Effective electron mass and effective hole mass in sheets that contain selenium

This entry collects effective electron mass and effective hole mass for 6 sheets that contain selenium. None of the values is measured: I calculated all of them in CP2K 2026.2 with PBE+D3. Before these calculations I relaxed the crystal structures with a different method, PBE+D3(BJ).

| crystal | form | electron mass (mₑ) | hole mass (mₑ) |
|---|---|---|---|
| Ga3InSe4 | 2 layers | 0.1 | 1.839 |
| Bi2Sb2Te2Se3S | 2 layers | 0.1 | 0.822 |
| GaIn3Se4 | 2 layers | 0.2 | 2.099 |
| GaSe | 2 layers | 0.1 | 2.004 |
| In2SeS | single layer | 0.2 | 3.958 |
| In6Se5S | 2 layers | 0.2 | 2.212 |

On the whole, the effective electron mass is larger where the effective hole mass is larger. The effective hole mass ranges from 0.822 mₑ for Bi2Sb2Te2Se3S to 3.958 mₑ for In2SeS.